# Maximum zone-centre phonon frequency without LO shift and mean nearest-neighbour distance for a set of crystals of space group P3m1

Below are maximum zone-centre phonon frequency without LO shift and mean nearest-neighbour distance for 8 crystals of space group P3m1, as obtained from calculations with PET-OMAD-S in UPET. The mean atomic mass is not a calculated result. It follows from the chemical formula.

```
crystal      mean atomic mass (u)  max. phonon at Γ, no LO shift (cm⁻¹)  mean nearest-neighbour distance (Å)
Ga2In3SbN6                     57                                   645                                 2.06
TaWPC                         102                                   710                                 2.16
Al3In3Sb2N4                    60                                   749                                 2.22
TaSi3Ge3C                      62                                   635                                 2.22
ZrTa3Al2C2                     89                                   672                                 2.35
CdPbSe2                       119                                   178                                 2.71
CdPbTeSe                      132                                   166                                 2.76
SrAl2InSb                      76                                   276                                 2.82
```

Crystals with a higher maximum zone-centre phonon frequency without LO shift tend to have a smaller mean nearest-neighbour distance. Compared with Ga2In3SbN6, Al3In3Sb2N4 has a higher maximum zone-centre phonon frequency without LO shift (749 cm⁻¹ against 645 cm⁻¹) but a larger mean nearest-neighbour distance (2.22 Å against 2.06 Å), contrary to the tendency. Averaged over the 3 entries that contain tantalum, the maximum zone-centre phonon frequency without LO shift is 672 cm⁻¹, compared with 403 cm⁻¹ for the rest.